Minimum direct gaps for a set of crystals of space group C2/m

For 14 crystals of space group C2/m, we calculated the minimum direct gaps with revTPSS, using VASP. The results are collected in the table below. The crystal structures were relaxed beforehand with PBEsol, a different method from the one used for these values. No calculation was needed for the mean atomic mass, which is given by the formula.

```json
[
  {"crystal": "Ag2BiSbS4", "minimum direct gap (eV)": 0.561, "mean atomic mass (u)": 84.3},
  {"crystal": "Sc2Ti2Se7", "minimum direct gap (eV)": 0.349, "mean atomic mass (u)": 67.1},
  {"crystal": "YInN2", "minimum direct gap (eV)": 0.622, "mean atomic mass (u)": 57.9},
  {"crystal": "GaInS3", "minimum direct gap (eV)": 0.546, "mean atomic mass (u)": 56.1},
  {"crystal": "ScInN2", "minimum direct gap (eV)": 1.414, "mean atomic mass (u)": 46.9},
  {"crystal": "GeSn3O8", "minimum direct gap (eV)": 1.088, "mean atomic mass (u)": 46.4},
  {"crystal": "BaCa3O4", "minimum direct gap (eV)": 3.050, "mean atomic mass (u)": 40.2},
  {"crystal": "Sc3InN4", "minimum direct gap (eV)": 0.987, "mean atomic mass (u)": 38.2},
  {"crystal": "Sc2Ti2S7", "minimum direct gap (eV)": 0.743, "mean atomic mass (u)": 37.3},
  {"crystal": "YAlN2", "minimum direct gap (eV)": 1.933, "mean atomic mass (u)": 36.0},
  {"crystal": "SrCa3O4", "minimum direct gap (eV)": 3.810, "mean atomic mass (u)": 34.0},
  {"crystal": "Sc2Ti2O7", "minimum direct gap (eV)": 3.934, "mean atomic mass (u)": 27.1},
  {"crystal": "Sc3Al2N5", "minimum direct gap (eV)": 1.437, "mean atomic mass (u)": 25.9},
  {"crystal": "ScAlN2", "minimum direct gap (eV)": 2.397, "mean atomic mass (u)": 25.0}
]
```

Of all entries, Sc2Ti2O7 has the largest minimum direct gap (3.934 eV), while Sc2Ti2Se7 has the smallest (0.349 eV). As a rule, the minimum direct gap tends to be smaller where the mean atomic mass is higher. An example that does not fit is ScInN2, whose mean atomic mass (46.9 u) is higher than that of Sc2Ti2S7 (37.3 u), although its minimum direct gap (1.414 eV) is larger than that of Sc2Ti2S7 (0.743 eV). Likewise, BaCa3O4 has a higher mean atomic mass than Sc3Al2N5, at 40.2 u compared with 25.9 u, and still its minimum direct gap is larger, with 3.050 eV for BaCa3O4 against 1.437 eV for Sc3Al2N5.